Fermi velocity and density of states near the Fermi level of crystals that contain nitrogen

We calculated the Fermi velocity and density of states near the Fermi level of 14 crystals that contain nitrogen with LAK, using VASP 6.6.1. The results are shown in the table below. The atomic positions and cell shapes come from an earlier relaxation with PBEsol.

| crystal | mean Fermi velocity (×10⁵ m/s) | DOS within 0.2 eV of the Fermi level (states/eV per atom) |
|---|---|---|
| HfMoSiN (R3m) | 3.2 | 0.67 |
| In2AsN (R3m) | 3.6 | 0.15 |
| ZrMoN2 (P-3m1) | 3.7 | 0.29 |
| TaNbCN (P3m1) | 4.0 | 0.53 |
| TiCrCN (R3m) | 4.0 | 0.34 |
| ZrMoN2 (R-3m) | 4.9 | 0.50 |
| TaCrN2 (R-3m) | 5.0 | 0.47 |
| WMoN2 (Pmm2) | 5.8 | 0.50 |
| ZrWN2 (P4/mmm) | 6.2 | 0.48 |
| ZrCrCN (P4/mmm) | 6.3 | 0.22 |
| TiN (rock salt) | 7.6 | 0.39 |
| ZrNbN2 (P4/mmm) | 8.3 | 0.43 |
| Zr2CN (R-3m) | 8.8 | 0.23 |
| HfTaN2 (P4/mmm) | 10.0 | 0.37 |

In this table, the density of states near the Fermi level and the Fermi velocity do not seem to be related in any clear way. If we pick out the 4 crystals that contain molybdenum, their mean density of states near the Fermi level comes to 0.49 states/eV per atom. The others have a mean density of states near the Fermi level of 0.36 states/eV per atom.